The table below gives the mean nearest-neighbour distance, minimum direct gap, energy above the bulk and layer spacing of 9 sheets that contain sulfur, all calculated with PBE+D3(BJ) in the unnamed plane-wave code.

| crystal | form | mean nearest-neighbour distance (Å) | minimum direct gap (eV) | energy above the bulk (J/m²) | layer spacing (Å) |
|---|---|---|---|---|---|
| WS2 | 5 layers | 2.408 | 1.604 | 0.583 | 6.0516 |
| Hf3SeS5 | 2 layers | 2.549 | 1.044 | 0.411 | 5.8630 |
| W2TeS3 | 2 layers | 2.458 | 0.769 | 0.649 | 6.4246 |
| Bi2Sb2Te5S | 3 layers | 2.939 | 0.326 | 0.406 | 10.0163 |
| GaInSeS | 2 layers | 2.507 | 1.258 | 0.327 | 8.0180 |
| Au2SO4 | 4 layers | 1.665 | 1.451 | 0.332 | 4.0679 |
| PtS2 | 3 layers | 2.392 | 1.101 | 0.620 | 4.7234 |
| In4TeSeS2 | 2 layers | 2.597 | 1.151 | 0.288 | 8.4226 |
| Ga3SeS2 | 2 layers | 2.368 | 1.807 | 0.307 | 7.8041 |

The mean nearest-neighbour distance is largest for Bi2Sb2Te5S and smallest for Au2SO4, the two values being 2.939 Å and 1.665 Å. On the whole, the layer spacing is larger where the mean nearest-neighbour distance is larger. The tendency does not hold for Hf3SeS5 and Ga3SeS2. With a mean nearest-neighbour distance of 2.549 Å, Hf3SeS5 exceeds Ga3SeS2 (2.368 Å), while its layer spacing of 5.8630 Å is smaller than the 7.8041 Å of Ga3SeS2. Close agreement in mean nearest-neighbour distance between PtS2 and Ga3SeS2 (2.392 Å against 2.368 Å) is not matched in layer spacing, where the values are 4.7234 Å and 7.8041 Å.